Below are 14 crystals of space group P-3m1. Their elastic constant C33 and transverse speed of sound come from r2SCAN calculations run in VASP. The mean atomic mass needs no calculation of the crystal. It is fixed by the chemical formula.

| crystal | C33 (GPa) | transverse speed of sound (km/s) | mean atomic mass (u) |
|---|---|---|---|
| AlGa2N3 | 605 | 5.30 | 35 |
| YSc2N3 | 408 | 5.48 | 37 |
| CaMg2As2 | 96 | 3.47 | 48 |
| ZrNbC2 | 513 | 5.29 | 52 |
| MgCdSe2 | 137 | 2.04 | 74 |
| ZrTaC2 | 535 | 4.49 | 74 |
| KTlCl2 | 38 | 1.39 | 79 |
| Cd3SeS2 | 125 | 2.43 | 80 |
| KTlBr2 | 31 | 1.23 | 101 |
| Hf2TeN2 | 252 | 2.74 | 103 |
| BaMg2Bi2 | 66 | 2.04 | 121 |
| KTlI2 | 23 | 1.12 | 124 |
| CdPb2Se3 | 83 | 1.72 | 127 |
| SrCd2Bi2 | 58 | 1.45 | 146 |

The highest elastic constant C33 in the set belongs to AlGa2N3 at 605 GPa, the lowest to KTlI2 at 23 GPa. As a tendency, the crystals with the higher elastic constants C33 are also those with the higher transverse speeds of sound, with some exceptions. One case against the tendency: MgCdSe2 has an elastic constant C33 of 137 GPa and CaMg2As2 one of 96 GPa, but the transverse speed of sound of MgCdSe2 (2.04 km/s) is lower than that of CaMg2As2 (3.47 km/s). Taking only the 3 crystals that contain nitrogen, the mean elastic constant C33 comes to 422 GPa, against 155 GPa for the remaining ones.